### Calculated effective hole mass and minimum direct gap of crystals that contain aluminium

These are my PBE results from CP2K 2026.2 for 18 crystals that contain aluminium, listing the effective hole mass and minimum direct gap of each. All geometries had been relaxed with PBEsol before I ran these calculations.

| crystal | hole mass (mₑ) | minimum direct gap (eV) |
|---|---|---|
| Na2AlCoO4 (C2/m) | 4.611 | 1.28 |
| Al2SnO5 (Pnma) | 4.296 | 2.74 |
| Sc5Al2InN8 (I-4m2) | 2.288 | 2.42 |
| TaAlO4 (Pbcn) | 1.471 | 3.47 |
| BaHfAl2O6 (P2_1/m) | 1.462 | 2.43 |
| LaScAl2O6 (I-42m) | 1.022 | 3.07 |
| Al7BN8 (P3m1) | 0.923 | 4.08 |
| YAl3In2N6 (P3m1) | 0.645 | 1.65 |
| Sc3AlBN5 (Cm) | 0.633 | 1.19 |
| AlGa5N6 (Cm) | 0.471 | 2.24 |
| Sc4Al3N7 (Immm) | 0.420 | 0.77 |
| YScAlN3 (Imm2) | 0.385 | 1.09 |
| AlGa4In2N7 (Imm2) | 0.385 | 0.86 |
| InAlN2 (R3m) | 0.345 | 0.87 |
| ScAlGaN3 (I4mm) | 0.331 | 0.82 |
| Al7SbAs6 (R3m) | 0.301 | 0.86 |
| AlGaSbP (Pm) | 0.294 | 0.52 |
| Al5Sb4As (R3m) | 0.191 | 0.43 |

The effective hole mass and the minimum direct gap follow each other fairly well: a larger effective hole mass mostly means a larger minimum direct gap, with some exceptions. One case that doesn't fit is Na2AlCoO4 compared with Al7BN8. The effective hole mass of Na2AlCoO4 is 4.611 mₑ and that of Al7BN8 is 0.923 mₑ, but the minimum direct gap of Na2AlCoO4 (1.28 eV) is smaller than the 4.08 eV of Al7BN8. The effective hole mass ranges from 0.191 mₑ for Al5Sb4As up to 4.611 mₑ for Na2AlCoO4. Averaged over the 5 crystals that contain oxygen, the effective hole mass is 2.572 mₑ. For the rest it is 0.586 mₑ.